Electron affinity, ionisation energy and minimum direct gap of films with (11-20) faces

For each of 10 films with (11-20) faces, the table shows the electron affinity, ionisation energy and minimum direct gap. These figures were computed with MS2, using VASP. The crystal structures were relaxed beforehand with PBEsol.

```
crystal            crystal structure             film  electron affinity (eV)  ionisation energy (eV)  minimum direct gap (eV)
LaYO3(11-20)                    P3m1            7.6 Å                    1.12                    4.21                     3.35
MgAlGaO4(11-20)                  R3m            6.3 Å                    3.42                    6.29                     2.88
AlGaPN(11-20)                   P3m1            3.5 Å                    3.13                    5.71                     2.64
AlBN2(11-20)                    P3m1            5.7 Å                    2.60                    5.13                     2.53
SiGe(11-20)                     P3m1  7.9 Å, H-capped                    3.29                    4.88                     1.59
BaTiSe3(11-20)                  P3m1            9.0 Å                    3.03                    4.02                     1.12
TiSiC2(11-20)                    R3m            9.5 Å                    3.34                    4.28                     1.12
InAlSb2(11-20)                   R3m           11.2 Å                    4.19                    4.87                     0.97
AlBBiAs(11-20)                   R3m            7.9 Å                    4.14                    4.84                     0.97
GePb4Te4Se(11-20)                R3m            8.8 Å                    3.95                    4.77                     0.92
```

There is a broad trend in the table. A larger minimum direct gap tends to go with a smaller electron affinity, though not in every case. Not every crystal fits. MgAlGaO4(11-20) has the larger minimum direct gap (2.88 eV, against 1.12 eV for BaTiSe3(11-20)) but the larger electron affinity (3.42 eV, against 3.03 eV). Among these crystals, InAlSb2(11-20) has the largest electron affinity (4.19 eV) and LaYO3(11-20) the smallest electron affinity (1.12 eV).